All 8 crystals that contain chlorine in the table were run through VASP 6.6.1 with PBE+D3(BJ) to obtain their volume per atom, formation energy, effective hole mass and minimum direct gap.

| crystal | structure | volume per atom (Å³) | formation energy (eV/atom) | hole mass (mₑ) | minimum direct gap (eV) |
|---|---|---|---|---|---|
| Li4I3Cl | P3m1 | 27.59 | -1.5279 | 1.10 | 4.39 |
| CuAgCl2 | P-4m2 | 19.47 | -0.2920 | 2.72 | 0.82 |
| LaBiSe2Cl2 | P4mm | 24.85 | -1.4823 | 1.14 | 1.37 |
| CaMgPCl | R3m | 22.50 | -1.4543 | 0.57 | 1.95 |
| Mg2BrCl3 | P3m1 | 23.07 | -1.9253 | 0.86 | 4.61 |
| Ti2BrN2Cl | R3m | 15.30 | -1.5506 | 0.97 | 1.23 |
| AlAuCl4 | C2/m | 23.12 | -0.9756 | 2.77 | 1.83 |
| As4P3Cl3 | Pc | 23.80 | -0.1061 | 1.63 | 0.74 |

Range of minimum direct gap: from 0.74 eV for As4P3Cl3 up to 4.61 eV for Mg2BrCl3. As a rule, though with exceptions, the formation energy is lower in crystals whose minimum direct gap is larger. An exception is CaMgPCl against Ti2BrN2Cl. Its minimum direct gap is larger (1.95 eV against 1.23 eV), yet its formation energy is higher (-1.4543 eV/atom against -1.5506 eV/atom).